**Calculated band gap and ionisation energy: films that contain indium**

Each row is one of 8 films that contain indium, with its band gap and ionisation energy as calculated with PBE+D3 in CP2K 2026.2.

| crystal | crystal structure | film | band gap (eV) | ionisation energy (eV) |
|---|---|---|---|---|
| InP(10-10) | wurtzite | 14.4 Å | 0.875 | 5.164 |
| GaIn2Sb3(010) | Imm2 | 13.5 Å | 0.259 | 4.400 |
| GaInSbP(11-20) | R3m | 4.2 Å | 1.368 | 5.123 |
| GaInAsN(11-20) | – | 8 Å, As at the surface | 0.552 | 5.080 |
| InSb(11-20) | wurtzite | 4.7 Å | 1.377 | 4.951 |
| Ga2In2SbAsN2(11-20) | – | 8 Å, Sb at the surface | 0.433 | 4.837 |
| Ga2In2AsPN2(11-20) | – | 8 Å, P at the surface | 0.595 | 5.248 |
| In3Sb2As(010) | Imm2 | 13.8 Å | 0.274 | 4.527 |

- As a rough rule in this table, a larger band gap goes along with a higher ionisation energy, with some exceptions.
- One exception is InSb(11-20) against Ga2In2AsPN2(11-20): InSb(11-20) has the larger band gap (1.377 eV against 0.595 eV), yet its ionisation energy is lower, 4.951 eV against 5.248 eV.
- The 3 crystals that contain phosphorus have a mean ionisation energy of 5.178 eV, and the rest a mean of 4.759 eV.